## Calculated maximum atomic spin moment and work function for films with (111) faces

For 6 films with (111) faces we computed the maximum atomic spin moment and work function with vdW-DF in SIESTA 5.4.2, and the results are collected in the table. Before these calculations, the structures had already been relaxed with PBEsol.

| crystal | crystal structure | film | max. spin moment of an atom (μB) | work function (eV) |
|---|---|---|---|---|
| Co3Pt2(111) | – | 10 Å, Pt at the surface | 1.725 | 5.294 |
| Co3Pd2(111) | – | 10 Å, Pd at the surface | 1.730 | 4.995 |
| Co(111) | – | 10 Å, Co at the surface | 1.669 | 4.885 |
| Fe2Co3(111) | – | 10 Å, Fe at the surface | 2.400 | 4.858 |
| Fe3Ni(111) | Cu3Au type | 6.0 Å | 2.747 | 4.766 |
| Fe3Pd(111) | Cu3Au type | 6.4 Å | 2.883 | 4.632 |

Sorted from the largest work function to the smallest work function, the list starts with Co3Pt2(111) at 5.294 eV and ends with Fe3Pd(111) at 4.632 eV. If you compare two crystals from the table, the one with the larger maximum atomic spin moment usually has the smaller work function. The tendency does not hold for Co3Pt2(111) and Co(111). The maximum atomic spin moment of Co3Pt2(111) is larger, 1.725 μB compared with 1.669 μB, but its work function, 5.294 eV, is larger than that of Co(111), 4.885 eV.